Crystals that contain manganese: volume per atom and formation energy

The table below holds volume per atom and formation energy for 11 crystals that contain manganese. All values were calculated with SevenNet-l3i5 using SevenNet 0.13.0.

| crystal | structure | volume per atom (Å³) | formation energy (eV/atom) |
|---|---|---|---|
| MnNiBi2 | P-3m1 | 21.622 | 0.07 |
| HfTa3Mn2Sb2 | Pm | 18.003 | -0.06 |
| Mn3Ge | P6_3/mmc | 12.094 | -0.10 |
| MnFe2Co5Pt4 | Pmmm | 12.674 | -0.15 |
| VMn2 | P6_3/mmc | 11.609 | -0.19 |
| MnPtTe2 | P-3m1 | 22.524 | -0.19 |
| Ti2MnCo | P4/mmm | 13.169 | -0.46 |
| La2MnCoGe2 | P-4m2 | 21.200 | -0.57 |
| Mn2ZnS4 | spinel | 16.802 | -0.62 |
| Ti2MnIr | P4/mmm | 14.461 | -0.67 |
| Li4VMnCo2P4 | I-42m | 13.793 | -0.67 |

In this set, volume per atom does not follow formation energy in any clear way.